The following table holds the volume per atom and density of 12 crystals of two elements. Each value was obtained from an mBEEF calculation in VASP 6.6.1.

```
crystal            volume per atom (Å³)  density (g/cm³)
CrPd4 (I4/m)                       14.6            10.83
ZnS (zinc blende)                  20.0             4.05
Ta3Mo2 (I4/mmm)                    16.4            14.90
W2P3 (P-6m2)                       15.3             9.97
Nb3B2 (P4/mbm)                     12.5             8.01
PtSb2 (Pa-3)                       22.2            10.96
ZrO2 (P4_2/nmc)                    11.4             5.97
Al4C3 (R-3m)                       11.3             3.02
CdSe (wurtzite)                    29.3             5.42
MoB (I4_1/amd)                     10.1             8.74
NbAu3 (P4/mmm)                     16.9            16.77
InAg7 (Fm-3m)                      17.9            10.09
```

The density does not follow the volume per atom in any evident way. Density is set by the mean atomic mass and the volume per atom alone. It is their quotient. In units of u and Å³, a factor of 1.6605 yields the density in g/cm³. The volume per atom ranges from 10.1 Å³ for MoB to 29.3 Å³ for CdSe.